The table below lists the distance to the site's neighbours, change in volume per atom and maximum gap near the Fermi level of 11 point defects in crystals that contain silicon, which I calculated with r2SCAN in the unnamed plane-wave code.

| crystal | crystal structure | defect | mean distance to neighbours (Å) | change in volume (%) | max. gap near the Fermi level (eV) |
|---|---|---|---|---|---|
| Sr3SiO | Pnma | Ge-doped, cell of 40 atoms | 3.377 | 0.1 | 0.6 |
| Si3GeO8 | Cmmm | Al-doped, cell of 48 atoms | 1.867 | -0.3 | 5.0 |
| SiGe | zinc blende | Cu-doped, cell of 54 atoms | 2.360 | -0.2 | 0.3 |
| Si | diamond | 1.85% P | 2.355 | -0.4 | 0.7 |
| SiC | P6_3mc | Ge-doped, cell of 48 atoms | 2.142 | 3.5 | 0.5 |
| Si3N4 | P6_3/m | Cd-doped, cell of 42 atoms | 2.076 | 3.6 | 4.3 |
| SiB3 | Imma | Bi-doped, cell of 64 atoms | 2.207 | 2.2 | 1.3 |
| Si7SnC8 | F-43m | Sb-doped, cell of 32 atoms | 2.099 | 2.5 | 1.8 |
| ZnCu2SiSe4 | Pmn2_1 | 12.5% Cd | 2.636 | 0.8 | 0.9 |
| Hf3SiO8 | Immm | Al-doped, cell of 48 atoms | 1.956 | 1.0 | 3.5 |
| MgCu2SiSe4 | Pmn2_1 | S-doped, cell of 32 atoms | 2.306 | -1.0 | 1.4 |

- I find the largest distance to the site's neighbours for Ge-doped Sr3SiO, at 3.377 Å, and the smallest for Al-doped Si3GeO8, at 1.867 Å.
- On the whole, crystals with a larger maximum gap near the Fermi level have a smaller distance to the site's neighbours, though the rule is not strict.
- I would point to ZnCu2SiSe4 with 12.5% Cd and Ge-doped SiC as a case that goes against this. Although ZnCu2SiSe4 with 12.5% Cd has the larger maximum gap near the Fermi level (0.9 eV, compared with 0.5 eV), its distance to the site's neighbours (2.636 Å) is larger than that of Ge-doped SiC (2.142 Å).
- Likewise, Ge-doped Sr3SiO has a larger maximum gap near the Fermi level than Cu-doped SiGe, at 0.6 eV compared with 0.3 eV, while its distance to the site's neighbours, 3.377 Å, is larger than that of Cu-doped SiGe, which is 2.360 Å.